# Crystals of space group P-3m1 that contain oxygen, with elastic constant C33, elastic constant C13 and elastic constant C11

Given below are elastic constant C33, elastic constant C13 and elastic constant C11 of 11 crystals of space group P-3m1 that contain oxygen, as calculated with PET-OMat-S using UPET. Mean atomic masses are taken from the formulas, not from the calculations.

```
crystal	C33 (GPa)	C13 (GPa)	mean atomic mass (u)	C11 (GPa)
W2MoO9	311.8	153.5	51	389
LuScAl2O6	281.7	143.0	37	290
LuScMn2O6	253.3	126.2	43	240
Lu2O3	191.3	103.7	80	273
Mn2NiO3	261.9	98.4	36	263
Gd2O3	164.9	94.4	72	225
Ba2LaAl3O9	289.8	92.1	43	265
Zr4In2BO	162.7	76.5	78	130
Li4ZnFeO4	164.4	62.3	21	160
BaSnP2O8	77.8	30.7	37	162
Ga2O3	71.9	21.0	37	206
```

At 311.8 GPa, the elastic constant C33 of W2MoO9 is the highest in the table. The lowest is that of Ga2O3, at 71.9 GPa. A tendency is seen: as the elastic constant C11 rises, the elastic constant C33 mostly rises with it.

Compare Lu2O3 (elastic constant C11 273 GPa, elastic constant C33 191.3 GPa) with Mn2NiO3 (elastic constant C11 263 GPa, elastic constant C33 261.9 GPa). Lu2O3 has the higher elastic constant C11, yet the lower elastic constant C33. Another exception is given by Ga2O3 and Zr4In2BO. The elastic constant C11 of Ga2O3 is higher, at 206 GPa against 130 GPa, but its elastic constant C33 of 71.9 GPa is lower than that of Zr4In2BO, which is 162.7 GPa.